# Table of band gap, ionisation energy and electron affinity for films that contain lead

This table lists the band gap, ionisation energy and electron affinity of 8 films that contain lead. All values were calculated with LDA in SIESTA 5.4.2. The structures used here come from an earlier relaxation with PBE.

| crystal | crystal structure | film | band gap (eV) | ionisation energy (eV) | electron affinity (eV) |
|---|---|---|---|---|---|
| Sr3Ge2PbCl12(11-20) | – | 8 Å, Ge at the surface | 3.024 | 6.442 | 3.42 |
| SrPbCl4(11-20) | – | 8 Å, Pb at the surface | 3.237 | 6.309 | 3.07 |
| Sr3Ca2PbCl12(11-20) | – | 8 Å, Ca at the surface | 3.691 | 6.104 | 2.41 |
| ZrTiPb2O6(010) | Amm2 | 8.0 Å | 2.463 | 5.292 | 2.83 |
| Pb2SeS(11-20) | R-3m | 8.6 Å | 1.172 | 4.822 | 3.65 |
| Pb6Te2SeS3(110) | P2/m | 11.5 Å | 0.449 | 4.777 | 4.33 |
| GePb3C2(11-20) | P3m1 | 4.0 Å | 0.440 | 4.773 | 4.33 |
| SnPbSeS(11-20) | R3m | 12.8 Å | 0.881 | 4.690 | 3.81 |

The largest band gap belongs to Sr3Ca2PbCl12(11-20) (3.691 eV). The smallest band gap belongs to GePb3C2(11-20) (0.440 eV). The band gap and the electron affinity mostly move in opposite directions here. Where the band gap is larger, the electron affinity is usually smaller.

Take Sr3Ge2PbCl12(11-20) and ZrTiPb2O6(010). The band gap of Sr3Ge2PbCl12(11-20) is larger, 3.024 eV against 2.463 eV. But its electron affinity is larger, 3.42 eV against 2.83 eV. The 3 crystals that contain chlorine have a mean band gap of 3.317 eV. For the others the mean is 1.081 eV.